The table below lists the effective hole masses of 13 crystals of space group Cm, calculated with r2SCAN in VASP 6.6.1. Before these calculations, the structures were relaxed with a different method, PBEsol. Note that the mean atomic mass column comes from the chemical formula, not from the calculations.

```
crystal        hole mass (mₑ)  mean atomic mass (u)
NbVWO8                    2.1                 41.43
MgZnCd2Te4                0.3                103.11
MgZnSe2                   0.4                 61.91
LaScNb2O8                 3.5                 41.47
Al5SbAs3P                 0.4                 51.24
Al2GaSb2As                0.2                 73.69
Al3Ga2InAs3P3             0.2                 54.41
Si5Ge7                    0.2                 54.07
Ga2In4As3P3               0.1                 76.37
Si3Ge2Sn                  0.1                 58.04
Ge2Bi2Te4Se               0.1                128.07
Y4Sc2GaInN8               0.6                 46.38
HfTiN2O                   0.8                 54.07
```

Although the mean atomic mass is almost identical for NbVWO8 (41.43 u) and LaScNb2O8 (41.47 u), the effective hole mass differs markedly: 2.1 mₑ against 3.5 mₑ. Crystals with a higher mean atomic mass tend to have a smaller effective hole mass, although the trend is not strict. An exception is MgZnCd2Te4: its mean atomic mass (103.11 u) is higher than that of Si3Ge2Sn (58.04 u), yet its effective hole mass (0.3 mₑ) is larger than that of Si3Ge2Sn (0.1 mₑ). The 3 crystals that contain oxygen have a mean effective hole mass of 2.1 mₑ, against 0.3 mₑ for the others.